# Crystals that contain lead and their band gaps

The table holds 7 crystals that contain lead. It lists their band gaps. VASP was used to compute these with LAK. A separate relaxation with r2SCAN gave the crystal structures. The column for mean atomic mass needs no calculation. It follows directly from the formula.

\begin{tabular}{lrrr}
\hline
crystal & structure & band gap (eV) & mean atomic mass (u) \\
\hline
Pb2SeS & R-3m & 1.0 & 131.36 \\
TlPbBr3 & I4/mcm & 2.6 & 130.26 \\
SnPb2Se3 & I4/mmm & 0.4 & 128.34 \\
Sn2Pb3Se2S3 & C2/m & 0.5 & 111.31 \\
HfPbO3 & cubic perovskite & 3.1 & 86.74 \\
HfPbO3 & I4/mcm & 2.9 & 86.74 \\
PbSO3 & P2\_1/m & 3.9 & 57.45 \\
\hline
\end{tabular}

The band gap mostly falls as the mean atomic mass grows. A few crystals may break this pattern. Compare Pb2SeS with SnPb2Se3. The mean atomic mass is higher for Pb2SeS, at 131.36 u against 128.34 u. The band gap of Pb2SeS, 1.0 eV, is nevertheless larger than that of SnPb2Se3, 0.4 eV. Another exception follows from TlPbBr3 and Sn2Pb3Se2S3. For TlPbBr3, the mean atomic mass is 130.26 u. For Sn2Pb3Se2S3, it is 111.31 u. So TlPbBr3 has the higher mean atomic mass. The band gap of TlPbBr3, however, is larger: 2.6 eV against 0.5 eV. TlPbBr3 has a mean atomic mass of 130.26 u, and SnPb2Se3 one of 128.34 u. These are nearly equal. The band gap is 2.6 eV for TlPbBr3 but 0.4 eV for SnPb2Se3.